# Density and volume per atom computed for a set of crystals that contain nitrogen

This table gives computed density and volume per atom for 12 crystals that contain nitrogen. The calculations used SevenNet-0 as implemented in SevenNet 0.13.0.

```
crystal,density (g/cm³),volume per atom (Å³)
SiGeN2O (Cc),3.642,13.2
TiN (WC type),5.173,9.9
InAlN2 (Cm),5.348,13.2
TiV2CN2 (P-6m2),5.548,9.5
ZnGeN2 (R3m),5.769,11.9
CrN (rock salt),6.103,9.0
Zr3CN2 (Immm),6.878,12.6
Ga2Ni2N (P4/mmm),7.737,11.6
NaTaN2 (R-3m),7.874,12.2
Nb8CN7 (P-3m1),8.046,11.0
TiTaPN (I-4m2),8.741,13.0
Hf4CN2 (Cmme),12.975,13.8
```

The density and the volume per atom show no clear relation in this table. Mean atomic mass in u, divided by volume per atom in Å³ and multiplied by 1.6605, gives the density in g/cm³. Among these crystals, the volume per atom is largest for Hf4CN2 (13.8 Å³). It is smallest for CrN (9.0 Å³).